Results for films that contain scandium: electron affinity and minimum direct gap

Below are calculated electron affinity and minimum direct gap for 11 films that contain scandium. The values come from r2SCAN calculations run in the unnamed code.

```json
[
  {"crystal": "ScPdSb(110)", "crystal structure": "half-Heusler", "film": "8.9 Å", "electron affinity (eV)": 3.684, "minimum direct gap (eV)": 0.186},
  {"crystal": "ScN(001)", "crystal structure": "rock salt", "film": "11.3 Å", "electron affinity (eV)": 3.284, "minimum direct gap (eV)": 0.388},
  {"crystal": "ScAl3Ga2N6(010)", "crystal structure": "C2/m", "film": "13.4 Å", "electron affinity (eV)": 4.246, "minimum direct gap (eV)": 0.839},
  {"crystal": "Sc5AlN6(100)", "crystal structure": "C2/m", "film": "6.6 Å", "electron affinity (eV)": 2.509, "minimum direct gap (eV)": 0.860},
  {"crystal": "YSc3InN5(110)", "crystal structure": "I4mm", "film": "9.2 Å", "electron affinity (eV)": 2.500, "minimum direct gap (eV)": 1.095},
  {"crystal": "Sc4InN5(110)", "crystal structure": "I4/mmm", "film": "9.1 Å", "electron affinity (eV)": 2.700, "minimum direct gap (eV)": 1.249},
  {"crystal": "Sc2SeC(11-20)", "crystal structure": "R3m", "film": "11.4 Å", "electron affinity (eV)": 2.217, "minimum direct gap (eV)": 1.396},
  {"crystal": "Y2ScInN4(100)", "crystal structure": "I-4m2", "film": "4.8 Å", "electron affinity (eV)": 2.086, "minimum direct gap (eV)": 1.414},
  {"crystal": "CuScO2(11-20)", "crystal structure": "R-3m", "film": "6.4 Å", "electron affinity (eV)": 1.781, "minimum direct gap (eV)": 2.613},
  {"crystal": "ScAlMgO4(11-20)", "crystal structure": "R3m", "film": "4.9 Å", "electron affinity (eV)": 1.672, "minimum direct gap (eV)": 4.004},
  {"crystal": "ScPO4(100)", "crystal structure": "I-4", "film": "5.7 Å", "electron affinity (eV)": 2.661, "minimum direct gap (eV)": 5.409}
]
```

Crystals with a larger electron affinity tend to have a smaller minimum direct gap. ScPO4(100) has a larger electron affinity than Sc2SeC(11-20), 2.661 eV against 2.217 eV, but a larger minimum direct gap, 5.409 eV against 1.396 eV. This runs against the trend. Averaged over the 3 crystals that contain oxygen, the minimum direct gap is 4.009 eV, against 0.928 eV for the rest.